Elastic constant C44, elastic constant C11 and minimum optical phonon frequency across crystals that contain tin

We calculate the elastic constant C44, elastic constant C11 and minimum optical phonon frequency of 10 crystals that contain tin with PET-OMat-S in UPET and collect the values in the table below.

| crystal | structure | C44 (GPa) | C11 (GPa) | min. optical phonon at Γ (cm⁻¹) |
|---|---|---|---|---|
| Hg3SnTe2S2 | P4/mmm | 14 | 80.43 | -122.6 |
| Ge4SnSe3S2 | R-3m | 47 | 91.87 | -108.3 |
| FeNiSn2 | P6/mmm | 48 | 157.16 | 60.5 |
| Cr4Sn2CN | P-3m1 | 46 | 186.26 | 62.1 |
| Ta6GeSn | Pm-3 | 46 | 258.18 | 66.9 |
| AuRhSn2 | P-3m1 | 40 | 118.13 | 74.9 |
| Sn3N4 | I-43d | 78 | 114.28 | 79.7 |
| Ti2MnSnO6 | R3 | 18 | 239.05 | 86.9 |
| Cr3Fe3Sn2 | P-6m2 | 65 | 183.39 | 88.9 |
| CuPdSn2 | P-3m1 | 44 | 102.65 | 108.5 |

The table reveals no clear link between the elastic constant C44 and the minimum optical phonon frequency. Of all entries, Sn3N4 reaches the highest elastic constant C44 (78 GPa), while Hg3SnTe2S2 stays at the lowest (14 GPa).

The table lists imaginary frequencies as negative numbers. Any negative value therefore tells us that the structure is unstable as given.